## Volume per atom, degree of spin polarisation near the Fermi level, formation energy and net spin moment per atom of crystals of four elements

The table lists volume per atom, degree of spin polarisation near the Fermi level, formation energy and net spin moment per atom for 6 crystals of four elements, all calculated with PBEsol in VASP.

| crystal | volume per atom (Å³) | degree of spin polarisation (%) | formation energy (eV/atom) | net moment per atom (μB) |
|---|---|---|---|---|
| Hf2Ti2VN5 (I4mm) | 10.1 | 6 | -1.775 | 0.027 |
| Y2AlRuO6 (P4/mmm) | 10.8 | 12 | -2.566 | 0.054 |
| InCo3NiCu3 (P-6m2) | 11.9 | 63 | 0.163 | 0.606 |
| K2CoAgF6 (Fm-3m) | 14.7 | 70 | -2.060 | 0.280 |
| LaSmNi2Rh2 (Imm2) | 16.6 | 74 | -0.498 | 0.919 |
| MgVPBr (Pmm2) | 24.3 | 94 | -0.305 | 0.748 |

Both orders agree completely: by degree of spin polarisation near the Fermi level and by volume per atom, the crystals come in the same sequence. MgVPBr shows the largest volume per atom here (24.3 Å³), Hf2Ti2VN5 the smallest (10.1 Å³).